Formation energy, density of states near the Fermi level, volume per atom and density of crystals that contain rhenium

Shown below are 15 crystals that contain rhenium with their formation energy, density of states near the Fermi level, volume per atom and density. All values were calculated with LDA using SIESTA.

| crystal | structure | formation energy (eV/atom) | DOS within 0.2 eV of the Fermi level (states/eV per atom) | volume per atom (Å³) | density (g/cm³) |
|---|---|---|---|---|---|
| Co5Re3 | Pmm2 | 0.05 | 1.12 | 11.69 | 15.15 |
| Re2TeSe3 | P3m1 | 0.02 | 0.81 | 19.91 | 10.25 |
| Ru5Re3 | Pmm2 | -0.05 | 0.74 | 13.63 | 16.20 |
| Pt3Re | I4/mmm | -0.07 | 0.64 | 14.47 | 22.14 |
| Rh5Re3 | Pmm2 | -0.11 | 0.91 | 13.66 | 16.31 |
| Ir5Re3 | Pmm2 | -0.15 | 0.70 | 13.99 | 22.55 |
| ReTeS | P6_3mc | -0.17 | 0.74 | 19.54 | 9.80 |
| V3Pt2Re3 | P-6m2 | -0.24 | 1.16 | 13.84 | 16.52 |
| ReSeS | P-6m2 | -0.28 | 0.83 | 17.64 | 9.33 |
| ReSeS | P-3m1 | -0.39 | 0.61 | 17.53 | 9.39 |
| ReWSe3S | P3m1 | -0.40 | 0.58 | 18.72 | 9.45 |
| TiReTe2S2 | P-6m2 | -0.61 | 0.83 | 19.86 | 7.71 |
| NbReTeS3 | P3m1 | -0.74 | 0.62 | 18.59 | 7.49 |
| ZrReTeS3 | P3m1 | -0.85 | 0.92 | 20.07 | 6.91 |
| TiReSeS3 | P3m1 | -0.97 | 0.69 | 17.72 | 6.39 |

Crystals with a higher formation energy tend to have a higher density as well. One counterexample is Co5Re3, whose formation energy of 0.05 eV/atom is higher than that of Ir5Re3 (-0.15 eV/atom), although its density, 15.15 g/cm³, is lower than the 22.55 g/cm³ of Ir5Re3. On average, the density is 8.31 g/cm³ for the 8 crystals that contain sulfur and 17.02 g/cm³ for the rest. A steady rise in density is seen in Co5Re3 15.15 g/cm³, Rh5Re3 16.31 g/cm³, Ir5Re3 22.55 g/cm³, where one element moves down its group and the rest stays unchanged. The density ranges from 6.39 g/cm³ for TiReSeS3 to 22.55 g/cm³ for Ir5Re3.

Not all of these crystals have necessarily been made. Such calculations cannot tell which can be, and some exist only on paper.